For 15 films with (100) faces that contain oxygen, the electron affinity, band gap and ionisation energy given below were calculated with HSE06@PBE using GPAW. The geometries come from an earlier relaxation with PBE.

| crystal | crystal structure | film | electron affinity (eV) | band gap (eV) | ionisation energy (eV) |
|---|---|---|---|---|---|
| HfO2(100) | Pca2_1 | 10.5 Å | 2.3 | 6.0 | 8.30 |
| HgWTeO6(100) | P-42_1m | 8.0 Å | 4.9 | 3.7 | 8.58 |
| SiO2(100) | rutile | 16.9 Å | 3.4 | 6.5 | 9.92 |
| LaNbSi2O8(100) | I-4m2 | 6.9 Å | 3.9 | 4.4 | 8.32 |
| KClO3(100) | Pnma | 13.8 Å | 0.7 | 6.9 | 7.63 |
| SnSiO4(100) | P-42_1m | 9.1 Å | 5.2 | 3.6 | 8.78 |
| Al2O3(100) | – | 12 Å, Al at the surface | 2.2 | 6.0 | 8.29 |
| GeO2(100) | rutile | 9.0 Å | 6.2 | 3.6 | 9.77 |
| ZrHfO4(100) | I-4m2 | 8.0 Å | 2.1 | 5.9 | 7.95 |
| AlGaO3(100) | C2/m | 10.4 Å | 4.0 | 4.1 | 8.11 |
| ZnO(100) | P4_2/mnm | 8.4 Å | 4.4 | 2.8 | 7.18 |
| Ta2O5(100) | Cmmm | 3.9 Å | 3.2 | 4.8 | 7.99 |
| SiGeO4(100) | Cmmm | 12.3 Å | 5.0 | 4.5 | 9.45 |
| GeSnO4(100) | Pmn2_1 | 7.7 Å | 6.1 | 1.9 | 8.03 |
| ZrGeO4(100) | Cmmm | 13.2 Å | 6.3 | 2.7 | 9.00 |

Crystals with a larger band gap mostly have a smaller electron affinity. SiO2(100) and ZrHfO4(100) go against this tendency: SiO2(100) has the larger band gap (6.5 eV against 5.9 eV), yet its electron affinity, 3.4 eV, is larger than that of ZrHfO4(100), 2.1 eV. Another exception is SiGeO4(100) compared with AlGaO3(100). Although SiGeO4(100) has the larger band gap, 4.5 eV against 4.1 eV for AlGaO3(100), it has a larger electron affinity: 5.0 eV against 4.0 eV. The band gap ranges from 1.9 eV for GeSnO4(100) to 6.9 eV for KClO3(100).